We calculated the formation energy, Young's modulus and transverse speed of sound of 13 crystals that contain magnesium at the PBE level with VASP 6.6.1. The values are listed in the table below.

```
crystal               structure  formation energy (eV/atom)  Young's modulus (GPa)  transverse speed of sound (km/s)
Mg2Cd2TeS3                 P3m1                       -0.93                     44                               2.1
LiMgAl             half-Heusler                        0.22                     16                               1.9
PrMgCd2                 Heusler                       -0.32                     59                               1.9
MgZn5O6                      Cm                       -1.64                    113                               2.9
MgZn2Hg3S6                 P3m1                       -0.53                     52                               1.9
MgZn2CdTe2Se2              Cmm2                       -0.66                     48                               1.9
MgGeO3                       Cm                       -1.94                    137                               3.5
MgSnO3         cubic perovskite                       -1.48                    181                               3.8
MgZnO2                    P-4m2                       -2.04                    118                               3.3
MgCd2Se2S                 P-3m1                       -0.72                     85                               2.4
MgZn2O3                    P3m1                       -1.85                    116                               3.0
MgScB4                     Immm                       -0.48                    361                               7.1
Mg3HgS4                    P3m1                       -1.09                     49                               2.3
```

The Young's modulus ranges from 16 GPa for LiMgAl to 361 GPa for MgScB4. Crystals with a higher transverse speed of sound generally also have a higher Young's modulus, although the trend is not without exceptions. Mg2Cd2TeS3 and PrMgCd2 depart from this trend: Mg2Cd2TeS3 has the higher transverse speed of sound (2.1 km/s against 1.9 km/s), yet its Young's modulus is lower (44 GPa against 59 GPa).